### Table of density, longitudinal speed of sound and estimated Vickers hardness for crystals that contain gallium

The density, longitudinal speed of sound and estimated Vickers hardness of 10 crystals that contain gallium were calculated with PET-MAD-S 1.6, using UPET, and are given in the table.

| crystal | structure | density (g/cm³) | longitudinal speed of sound (km/s) | estimated Vickers hardness (GPa) |
|---|---|---|---|---|
| Ga2InN3 | P3m1 | 6.433 | 6.5 | 12.33 |
| AlGaIn2N4 | Pm | 6.035 | 6.7 | 11.90 |
| Ga5AsPN3 | Cm | 5.580 | 6.2 | 10.33 |
| Al2Ga2P3N | Cm | 3.559 | 7.1 | 9.36 |
| Ga2InAsN2 | P3m1 | 6.085 | 5.4 | 7.43 |
| Al3GaInP5 | R3m | 3.253 | 6.4 | 6.56 |
| Ga3In2P5 | Cm | 4.422 | 5.4 | 6.31 |
| Al2Ga2InAs5 | Cm | 4.748 | 4.9 | 5.60 |
| Ga5Sb3P2 | Imm2 | 5.137 | 4.6 | 5.57 |
| Ga3InSb2P2 | Fmm2 | 5.089 | 4.5 | 5.04 |

Of all entries, Al2Ga2P3N has the highest longitudinal speed of sound, 7.1 km/s, and Ga3InSb2P2 the lowest longitudinal speed of sound, 4.5 km/s. Estimated Vickers hardness tends to be higher where longitudinal speed of sound is higher. One exception: the longitudinal speed of sound of Al2Ga2P3N is higher than that of Ga2InN3, 7.1 km/s against 6.5 km/s, yet its estimated Vickers hardness, 9.36 GPa, is lower than 12.33 GPa. Longitudinal speed of sound averages 6.4 km/s over the 5 crystals that contain nitrogen and 5.2 km/s over the remaining ones.